The band gaps given here for 6 crystals that contain molybdenum are computed values. They come from optB86b-vdW calculations carried out with VASP. The crystal structures were relaxed beforehand with r2SCAN. The mean atomic mass is not a calculated result. It follows directly from the chemical formula.

| crystal | structure | mean atomic mass (u) | band gap (eV) |
|---|---|---|---|
| TiTaW5Mo | R3m | 155.5 | 0.0 |
| Pd2Mo | I4/mmm | 102.9 | 0.0 |
| HfTi2MoSi4 | Pmmm | 60.3 | 0.0 |
| CaMoO4 | I4_1/a | 33.3 | 3.4 |
| SrMoO4 | I4_1/a | 41.3 | 3.8 |
| BaMoO4 | I4_1/a | 49.5 | 4.1 |

Crystals with a higher mean atomic mass tend to have a smaller band gap. The trend is not strict. The trend does not hold for BaMoO4 and CaMoO4. BaMoO4 has a higher mean atomic mass than CaMoO4 (49.5 u and 33.3 u). Its band gap of 4.1 eV is still larger than the 3.4 eV of CaMoO4. For CaMoO4 3.4 eV, SrMoO4 3.8 eV, BaMoO4 4.1 eV, the band gap increases monotonically. The only change along the series is one element descending its group. Splitting the table helps here. The 3 crystals that contain oxygen average 3.8 eV in band gap, and the rest average 0.0 eV.